Calculated density of states near the Fermi level, volume per atom and density of crystals of four elements

The 9 crystals of four elements below are listed with their density of states near the Fermi level, volume per atom and density, computed by PBE in VASP 6.6.1. The column of mean atomic mass is obtained directly from the composition.

```
crystal             DOS within 0.2 eV of the Fermi level (states/eV per atom)  volume per atom (Å³)  density (g/cm³)  mean atomic mass (u)
Ca2TiTaO6 (P4/mmm)                                                      0.219                 12.48             5.39                    40
AlGa4Sb4N (Cm)                                                          0.095                 25.48             5.26                    81
Al3Pt3BC (Amm2)                                                         0.368                 14.94             9.57                    86
ZrNbSi2Ge2 (C2)                                                         0.273                 16.55             6.45                    64
Fe4CoNi4Pt (Pm)                                                         0.783                 11.84             9.99                    71
Cu2MoSnTe6 (R3)                                                         0.565                 28.30             6.50                   111
LaNi2SiBi (I4mm)                                                        0.601                 19.58             8.37                    99
Li2ScTaSe4 (P2/m)                                                       0.416                 19.49             5.92                    69
TiNbSiC (R3m)                                                           0.616                 13.67             5.49                    45
```

Crystals with a higher mean atomic mass tend to have a larger volume per atom. An exception is Al3Pt3BC: its mean atomic mass is higher than that of Li2ScTaSe4 (86 u against 69 u), yet its volume per atom is smaller (14.94 Å³ against 19.49 Å³). No crystal in the table exceeds Cu2MoSnTe6 in volume per atom (28.30 Å³), and none falls below Fe4CoNi4Pt (11.84 Å³).